Table of calculated distance to the site's neighbours, change in volume per atom and substitution energy: cadmium-doped crystals

Listed below are 18 cadmium-doped crystals together with their distance to the site's neighbours, change in volume per atom and substitution energy. Each value comes from a calculation with PBEsol in the unnamed plane-wave code.

```
crystal     crystal structure                      defect  mean distance to neighbours (Å)  change in volume (%)  substitution energy (eV)
MgAu2Sn2Pb                R3m  Cd-doped, cell of 24 atoms                            3.128                -1.891                      -0.2
CuAu5Sn6                 C2/m  Cd-doped, cell of 36 atoms                            2.881                 0.859                       0.6
Al4CuPt3                   R3  Cd-doped, cell of 32 atoms                            2.732                 1.815                       1.2
Al4Ga3P7                  R3m  Cd-doped, cell of 42 atoms                            2.499                 0.872                       1.5
AlFeCo2               Heusler  Cd-doped, cell of 32 atoms                            2.526                 1.450                       2.5
Ga2S3                      Cc  Cd-doped, cell of 30 atoms                            2.493                 1.238                       1.3
Ga2Se3                     Cc  Cd-doped, cell of 50 atoms                            2.617                 0.364                       0.9
GaAlP2                    R3m  Cd-doped, cell of 28 atoms                            2.511                 1.039                       1.4
GaIn4Sb5                  R3m  Cd-doped, cell of 30 atoms                            2.771                -0.445                       0.5
In3Pd2                  P-3m1  Cd-doped, cell of 30 atoms                            2.768                -0.079                       0.2
InCuSe2                 I-42d  Cd-doped, cell of 32 atoms                            2.623                -0.343                       0.2
CuBC4N4                 P-43m  Cd-doped, cell of 40 atoms                            2.145                 4.008                       2.3
CoTe2                    Pnnm  Cd-doped, cell of 24 atoms                            2.830                 5.094                       1.2
Al6CoNiCu2               P3m1  Cd-doped, cell of 30 atoms                            2.697                 2.488                       1.3
GaInAs2                   R3m  Cd-doped, cell of 28 atoms                            2.617                 0.813                       0.8
BaGa2                  P4/nmm  Cd-doped, cell of 24 atoms                            2.811                 1.132                       0.5
SnO2                     Pbcn  Cd-doped, cell of 24 atoms                            2.176                 1.569                       5.6
TiAu2                  I4/mmm  Cd-doped, cell of 27 atoms                            2.833                 0.691                       1.0
```

The highest substitution energy in the table belongs to Cd-doped SnO2 (5.6 eV), and the lowest belongs to Cd-doped MgAu2Sn2Pb (-0.2 eV). In most cases, a higher substitution energy goes together with a larger change in volume per atom. One exception: Cd-doped AlFeCo2 has a higher substitution energy than Cd-doped CoTe2 (2.5 eV against 1.2 eV), while the change in volume per atom of Cd-doped AlFeCo2 is smaller (1.450 % against 5.094 %).

Each defect is neutral, and the pure elements serve as the source and sink for the atoms exchanged.